For this numerical experiment the Young's modulus, maximum zone-centre phonon frequency without LO shift and elastic constant C12 of 10 crystals that contain nitrogen were calculated with PET-OMat-S, using UPET, and the results are collected in the following table.

| crystal | structure | Young's modulus (GPa) | max. phonon at Γ, no LO shift (cm⁻¹) | C12 (GPa) |
|---|---|---|---|---|
| In2SN | R-3m | 109.3 | 205.9 | 63.06 |
| Mg2Mn2N | P4/mmm | 114.3 | 500.1 | 19.23 |
| Mg3NCl3 | Pm-3m | 122.2 | 336.8 | 35.63 |
| AlIn2N3 | I-4m2 | 178.4 | 625.5 | 51.99 |
| Sc2CN | R-3m | 206.1 | 582.7 | 152.45 |
| ZrVN2 | P3m1 | 302.3 | 545.9 | 145.38 |
| Hf2TiVN4 | I4/mmm | 331.8 | 617.6 | 107.75 |
| Hf2NbMoN4 | P3m1 | 359.3 | 481.9 | 130.97 |
| ZrTa2Nb2WN6 | P-6 | 398.9 | 650.3 | 207.88 |
| SiGe5N8 | F-43m | 409.1 | 814.2 | 141.74 |

Within the table, SiGe5N8 has the highest Young's modulus, at 409.1 GPa, while In2SN has the lowest, at 109.3 GPa. The Young's modulus and the maximum zone-centre phonon frequency without LO shift broadly rise together: crystals whose Young's modulus is higher usually also have a higher maximum zone-centre phonon frequency without LO shift. One pair that departs from this trend is Hf2NbMoN4 and AlIn2N3. Although the Young's modulus of Hf2NbMoN4 is higher (359.3 GPa compared with 178.4 GPa), its maximum zone-centre phonon frequency without LO shift of 481.9 cm⁻¹ is lower than the 625.5 cm⁻¹ found for AlIn2N3.